Below are elastic constant C44, shear modulus and lattice parameter a for 8 crystals of the Cu3Au type. All numbers come from our own PW91 calculations in GPAW 26.7.0.

| crystal | C44 (GPa) | shear modulus (GPa) | a (Å) |
|---|---|---|---|
| YPb3 | 18.14 | 9 | 4.88 |
| LiAl3 | 36.80 | 39 | 4.04 |
| Al3Rh | 36.89 | 41 | 3.88 |
| LuAl3 | 61.89 | 61 | 4.19 |
| ScAl3 | 66.16 | 66 | 4.11 |
| YPt3 | 87.22 | 71 | 4.12 |
| NiMo3 | 133.56 | 79 | 3.87 |
| PtMo3 | 169.01 | 115 | 3.97 |

We find no exception: ranked by elastic constant C44, the crystals stand in the same order as ranked by shear modulus. Among these crystals, PtMo3 shows the highest shear modulus (115 GPa), while YPb3 shows the lowest (9 GPa).